Calculations with PBEsol, carried out in CP2K, yielded the band gap, effective electron mass and effective hole mass of the 7 crystals that contain tungsten shown in the table. Prior to these calculations, the structures were relaxed with rev-vdW-DF2. The mean atomic mass listed in the table is obtained from the formula alone.

```
crystal          band gap (eV)  electron mass (mₑ)  hole mass (mₑ)  mean atomic mass (u)
WMo3Te5S3 (Pm)            0.75                 0.7           1.883                   100
WMo3O12 (Pm)              1.23                 0.9           1.717                    41
WMoO6 (Pmc2_1)            1.25                 0.8           1.683                    47
W2Te3Se (C2/m)            0.71                 0.4           1.347                   138
VReW2S8 (Imm2)            0.55                 0.7           0.795                    72
NbReW2S8 (Pmm2)           0.65                 0.7           0.722                    75
WMoO4 (P-6m2)             0.45                 0.6           0.486                    57
```

With 1.25 eV, the band gap of WMoO6 is the largest in the table. That of WMoO4, 0.45 eV, is the smallest. In most cases, the effective hole mass is larger where the band gap is larger. The tendency is not followed by WMoO6 and WMo3Te5S3. Although the band gap of WMoO6 is larger (1.25 eV against 0.75 eV), its effective hole mass is smaller than that of WMo3Te5S3 (1.683 mₑ against 1.883 mₑ). Averaged over the 3 crystals that contain oxygen, the band gap is 0.98 eV, compared with 0.67 eV for the rest of the table.